Below are the volume per atom and band gap for 9 crystals of two elements, calculated with PBEsol+U as implemented in VASP 6.6.1. The mean atomic mass in the table is not a calculated result but follows directly from the formula.

```
crystal    structure  mean atomic mass (u)  volume per atom (Å³)  band gap (eV)
HfO2        fluorite                 70.16                 10.54          3.747
TiO2          P4_2nm                 26.62                 10.65          2.119
TiO2        P4_2/mnm                 26.62                 10.66          2.292
LiAg       CsCl type                 57.41                 14.90          0.000
SiO2           Fd-3m                 20.03                 17.13          5.476
CdS         wurtzite                 72.23                 24.87          1.083
CuI      zinc blende                 95.22                 26.53          1.905
PbS         P6_3/mmc                119.63                 31.40          1.285
CdTe     zinc blende                120.00                 34.27          0.642
```

Of all the entries, CdTe shows the largest volume per atom (34.27 Å³) and HfO2 the smallest (10.54 Å³). On the whole, a higher mean atomic mass goes along with a larger volume per atom in this set. One pair that goes against the trend is HfO2 and SiO2. The mean atomic mass is 70.16 u for HfO2 and 20.03 u for SiO2, while the volume per atom is 10.54 Å³ and 17.13 Å³, so the volume per atom of HfO2 is smaller despite its higher mean atomic mass.